This entry records minimum direct gaps of 11 crystals that contain silicon. The values were calculated with PBE, using CP2K. These calculations used structures relaxed previously with PBEsol. The mean atomic mass was not calculated but followed from the formula.

| crystal | mean atomic mass (u) | minimum direct gap (eV) |
|---|---|---|
| Ru4Si3Ge (R3) | 70.1 | 0.29 |
| SiGe4 (Imma) | 63.7 | 0.31 |
| Si7GeSn4 (Pm) | 62.0 | 0.27 |
| SrCaSi (Pnma) | 51.9 | 0.46 |
| ZrHf2SiO8 (Pmm2) | 50.4 | 1.79 |
| Ba3VGa3Si2O14 (P321) | 41.4 | 2.00 |
| LaYSi2O7 (C2) | 36.0 | 4.93 |
| Mg2Si (antifluorite) | 25.6 | 1.90 |
| Ca2SiO4 (P6_3mc) | 24.6 | 3.34 |
| Si3GeO8 (Fmm2) | 23.7 | 4.77 |
| Mg2SiO4 (Pnma) | 20.1 | 4.78 |

The largest minimum direct gap was found for LaYSi2O7, at 4.93 eV. The smallest minimum direct gap was that of Si7GeSn4, at 0.27 eV. In most pairs of crystals, the one with the larger minimum direct gap had the lower mean atomic mass. LaYSi2O7 and Ca2SiO4 did not fit the tendency. LaYSi2O7 had the larger minimum direct gap, 4.93 eV against 3.34 eV, and still the higher mean atomic mass, 36.0 u against 24.6 u. The 6 crystals that contain oxygen had a mean minimum direct gap of 3.60 eV, the others one of 0.65 eV.